Maximum shift of a host atom and density of states near the Fermi level of point defects in crystals that contain phosphorus

For this exercise I calculated the maximum shift of a host atom and density of states near the Fermi level of 10 point defects in crystals that contain phosphorus with PBE, running the unnamed code, and collected the results in the table below.

```
crystal     crystal structure                                           defect  max. shift of a host atom (Å)  DOS within 0.4 eV of the Fermi level (states/eV per atom)
MnNiP                   P-62m                     Mn vacancy, cell of 26 atoms                           0.05                                                       0.61
WP                       Pnma                      P vacancy, cell of 31 atoms                           0.10                                                       0.52
NbPS                     Immm                Li interstitial, cell of 31 atoms                           0.23                                                       0.51
Ru2SbP                 Pmn2_1                 P interstitial, cell of 33 atoms                           0.85                                                       0.51
In6Sb2As3P               P3m1                As interstitial, cell of 37 atoms                           0.50                                                       0.42
Nb4AsP3                    C2        P vacancy (site 1 of 2), cell of 31 atoms                           0.05                                                       0.41
Al2AsP                   R-3m               Al-on-P antisite, cell of 52 atoms                           0.28                                                       0.30
SnP3                     R-3m                 P interstitial, cell of 33 atoms                           0.69                                                       0.26
Ga2SbP                    R3m               Ga-on-P antisite, cell of 28 atoms                           0.08                                                       0.21
Ga4B2SbP5                P3m1  P-on-B antisite (site 2 of 2), cell of 36 atoms                           0.34                                                       0.13
```

The maximum shift of a host atom and density of states near the Fermi level columns show no clear relation to each other. No crystal in the table has a density of states near the Fermi level above that of the Mn vacancy in MnNiP (0.61 states/eV per atom) or below that of the P-on-B antisite in Ga4B2SbP5 (0.13 states/eV per atom).